### Crystals of space group P-4m2: effective hole mass and minimum direct gap

The table holds 13 crystals of space group P-4m2 with their effective hole mass and minimum direct gap, all calculated with AM05 using SIESTA 5.4.2.

| crystal | hole mass (mₑ) | minimum direct gap (eV) |
|---|---|---|
| Be2TeS | 0.32 | 1.7 |
| Cd2SeS | 0.24 | 0.9 |
| GaBN2 | 0.55 | 3.6 |
| NaLiHgTe2 | 0.22 | 0.5 |
| CdZnS2 | 0.34 | 1.6 |
| Al2GaInSb4 | 0.09 | 0.5 |
| Al2GaInP4 | 0.26 | 1.7 |
| AlInP2 | 0.26 | 1.4 |
| Zn2SeS | 0.32 | 1.8 |
| AlBP2 | 0.35 | 0.5 |
| LaTaO4 | 4.12 | 2.5 |
| ScTaO4 | 1.22 | 2.8 |
| KMgScN2 | 1.64 | 2.5 |

Crystals with a larger minimum direct gap mostly have a larger effective hole mass as well, though not in every case. Compare Al2GaInP4 and AlBP2. The minimum direct gap of Al2GaInP4 is larger (1.7 eV against 0.5 eV), and still its effective hole mass is smaller (0.26 mₑ against 0.35 mₑ). The effective hole mass runs from 0.09 mₑ for Al2GaInSb4 up to 4.12 mₑ for LaTaO4.